Films with (11-20) faces that contain cobalt, with computed net spin moment per atom and density of states near the Fermi level

The table below lists the net spin moment per atom and density of states near the Fermi level of 10 films with (11-20) faces that contain cobalt, as calculated with r2SCAN in VASP. Prior to these calculations, each crystal structure was relaxed with PBEsol.

```
crystal            crystal structure                    film  net moment per atom (μB)  DOS within 0.2 eV of the Fermi level (states/eV per atom)
Ba2CoPdAs2(11-20)                  –  9 Å, Co at the surface                       0.4                                                       0.43
Al3Co(11-20)                    R-3m                   7.0 Å                       0.3                                                       0.51
CoRu(11-20)                     R-3m                   7.7 Å                       1.1                                                       1.16
CoNiCu(11-20)                   P3m1                   4.9 Å                       0.9                                                       0.84
CoCuPt(11-20)                   P3m1                   6.6 Å                       0.8                                                       0.61
CoRh(11-20)                     R-3m                   7.8 Å                       1.4                                                       1.04
MnCo(11-20)                  WC type                   7.3 Å                       2.6                                                       0.95
Al2Co(11-20)               CdI2 type                   6.9 Å                       0.4                                                       0.59
CoNi(11-20)                  WC type                   7.3 Å                       1.3                                                       0.96
CoNiRu(11-20)                   P3m1                   5.1 Å                       1.2                                                       1.21
```

A tendency can be seen in the table: where the net spin moment per atom is larger, the density of states near the Fermi level is usually higher too. Exceptions do occur. For MnCo(11-20), a net spin moment per atom of 2.6 μB is found together with a density of states near the Fermi level of 0.95 states/eV per atom, and for CoRu(11-20), a net spin moment per atom of 1.1 μB together with a density of states near the Fermi level of 1.16 states/eV per atom. Thus MnCo(11-20) has the larger net spin moment per atom, but its density of states near the Fermi level is lower. At one end of the range lies MnCo(11-20), whose net spin moment per atom of 2.6 μB is the largest in the table. At the other end lies Al3Co(11-20), with 0.3 μB.